The formation energy and net spin moment per atom of 8 crystals that contain silicon were calculated with PBEsol, using VASP 6.6.1, and are collected in the table. The column for mean atomic mass is derived from the formula and does not depend on the calculations.

| crystal | structure | formation energy (eV/atom) | net moment per atom (μB) | mean atomic mass (u) |
|---|---|---|---|---|
| EuRh2SiAs | Cmcm | −1.005 | 1.4 | 92.16 |
| MnNi2Si | P4_2/mmc | −0.304 | 0.9 | 50.10 |
| Mn2SiB | Pmn2_1 | −0.297 | 0.8 | 37.19 |
| CrFe4SiB2 | I4/mcm | −0.392 | 0.7 | 40.64 |
| TaNb2Co3SiGe2 | Amm2 | −0.536 | 0.1 | 79.66 |
| Ta3Co3SiGe2 | P-62m | −0.494 | 0.1 | 99.22 |
| ZrCo7Si8 | Pmmm | −0.491 | 0.1 | 45.53 |
| Co4Si3Ge | Pm | −0.528 | 0.1 | 49.08 |

The formation energy of Mn2SiB, −0.297 eV/atom, is the highest formation energy in the set. At the other end lies EuRh2SiAs, with −1.005 eV/atom. For the majority of entries, a higher mean atomic mass is accompanied by a lower formation energy. MnNi2Si and ZrCo7Si8 run counter to this trend. The mean atomic mass is 50.10 u for MnNi2Si and 45.53 u for ZrCo7Si8, whereas the formation energy is −0.304 eV/atom and −0.491 eV/atom, so that the formation energy of MnNi2Si is higher despite its higher mean atomic mass.